## Calculated maximum atomic spin moment, density of states near the Fermi level and degree of spin polarisation near the Fermi level for crystals of three elements

For 19 crystals of three elements I computed the maximum atomic spin moment, density of states near the Fermi level and degree of spin polarisation near the Fermi level with LDA in PySCF, and the results are collected in the table below. These calculations start from structures that had already been relaxed with PBEsol. The mean atomic mass column comes straight from the chemical formula rather than from the calculations.

```
crystal   structure  max. spin moment of an atom (μB)  DOS within 0.2 eV of the Fermi level (states/eV per atom)  degree of spin polarisation (%)  mean atomic mass (u)
HfCrN2        P-6m2                             1.810                                                       0.50                            33.48                  64.6
MnAlGe       P4/nmm                             2.022                                                       0.65                            30.36                  51.5
Li2CoSe2      P-4m2                             2.157                                                       0.66                            49.13                  46.2
Zn2Fe3Au      P-3m1                             2.560                                                       0.63                            45.17                  82.5
Fe2NiPt        Pmmm                             2.797                                                       0.64                            45.07                  91.4
Li2VSe2       P-4m2                             3.001                                                       0.47                            93.46                  44.6
FeCoPt2        Pmmm                             3.035                                                       1.00                            59.78                 126.2
MnCo2Ge     Heusler                             3.229                                                       0.32                            92.70                  61.4
MnFePt2        Pmmm                             3.674                                                       0.97                            20.58                 125.2
Mn3Zn2Au      P-3m1                             3.705                                                       0.73                            52.57                  82.1
NdSmZn2     Heusler                             6.030                                                       4.68                            86.96                 106.3
TbSnAs        P-6m2                             6.520                                                       2.74                            77.45                 117.5
TbInAs        P-6m2                             6.524                                                       2.42                            76.78                 116.2
EuPdSb     P6_3/mmc                             6.891                                                       1.09                            18.43                 126.7
EuRh2As2     I4/mmm                             6.974                                                       0.68                             7.80                 101.5
EuAuSb     P6_3/mmc                             6.997                                                       0.10                            66.97                 156.9
EuCuSb     P6_3/mmc                             7.009                                                       0.14                            79.16                 112.4
EuZnSb     P6_3/mmc                             7.151                                                       0.58                            15.80                 113.0
GdIn5Rh      P4/mmm                             7.200                                                       0.32                             3.13                 119.2
```

Comparing the density of states near the Fermi level with the mean atomic mass row by row, no consistent pattern shows up. The mean density of states near the Fermi level is 1.95 states/eV per atom over the 3 crystals that contain arsenic and 0.84 states/eV per atom over the others.